### Crystals that contain gallium: band gap, volume per atom, bulk modulus and shear modulus

Below are the band gap, volume per atom, bulk modulus and shear modulus for 8 crystals that contain gallium. All values were calculated with r2SCAN using the unnamed code.

```
crystal       structure  band gap (eV)  volume per atom (Å³)  bulk modulus (GPa)  shear modulus (GPa)
AlGa2In3Sb6        C222            0.3                  32.0                48.5                 27.2
AlGa3Bi3P          Pmm2            0.0                  28.7                50.9                 28.9
Al2GaInSb4         Pmm2            0.8                  30.6                52.0                 30.1
Ga3InAs4           P3m1            0.4                  24.2                66.9                 40.3
AlGaSbP          P222_1            0.8                  24.5                68.1                 41.7
GaBSb2             P3m1            0.0                  23.2                69.5                 46.7
GaPt3        Cu3Au type            0.0                  14.9               240.4                 87.9
Al3GaCo4          Im-3m            0.0                  11.3               200.2                126.0
```

Al3GaCo4 has the highest shear modulus in the table, 126.0 GPa, and AlGa2In3Sb6 the lowest, 27.2 GPa. A higher shear modulus mostly goes with a higher bulk modulus in this table. The tendency does not hold for Al3GaCo4 and GaPt3: Al3GaCo4 has the higher shear modulus, 126.0 GPa against 87.9 GPa, but a lower bulk modulus, 200.2 GPa against 240.4 GPa. The 4 crystals that contain antimony have a mean shear modulus of 36.4 GPa. For the others, the mean is 70.8 GPa.